Crystals that contain nickel: maximum atomic spin moment and product of resistivity and mean free path

We ran PBEsol calculations in VASP on 7 crystals that contain nickel, and what you see in the table are the resulting maximum atomic spin moment and product of resistivity and mean free path.

| crystal | structure | max. spin moment of an atom (μB) | resistivity × mean free path (×10⁻¹⁶ Ω m²) |
|---|---|---|---|
| Co2NiCu | P-6m2 | 1.62 | 7.02 |
| CoNiPt | P3m1 | 1.82 | 5.99 |
| NiPt | P-3m1 | 0.80 | 5.31 |
| NbCo2Ni | P4/mmm | 0.38 | 13.98 |
| FeCo2Ni | P-6m2 | 2.17 | 6.60 |
| Ni3Pt | Imm2 | 0.71 | 6.02 |
| Co2NiAg | Pmm2 | 1.70 | 7.95 |

For maximum atomic spin moment, the two ends are FeCo2Ni at 2.17 μB and NbCo2Ni at 0.38 μB. Product of resistivity and mean free path and maximum atomic spin moment don't seem to be connected in any clear way for these crystals.